Calculated values of the volumes per atom for 9 crystals of space group I4/mmm are collected in the table. The calculations used BEEF-vdW in VASP. One column is not a calculated result: the mean atomic mass, which is fixed by the formula.

```
crystal   volume per atom (Å³)  mean atomic mass (u)
HfTi3N4                  10.25                 47.26
Hf2TiC3                  11.86                 73.48
Al2O3                    12.18                 20.39
P2SeO2                   13.15                 34.58
WSi2                     13.61                 80.00
Ru8W                     14.23                110.27
Ti3Cu4                   14.24                 56.83
Fe2CoPt5                 14.62                143.25
Fe2NiPt5                 14.64                143.22
```

A larger volume per atom mostly goes with a higher mean atomic mass in this table. The tendency does not hold for Al2O3 and HfTi3N4: Al2O3 has the larger volume per atom, 12.18 Å³ against 10.25 Å³, but a lower mean atomic mass, 20.39 u against 47.26 u. Grouping the crystals helps here: the 3 that contain titanium have a mean volume per atom of 12.12 Å³, the rest a mean of 13.74 Å³. Fe2NiPt5 has the largest volume per atom in the table, 14.64 Å³, and HfTi3N4 the smallest, 10.25 Å³.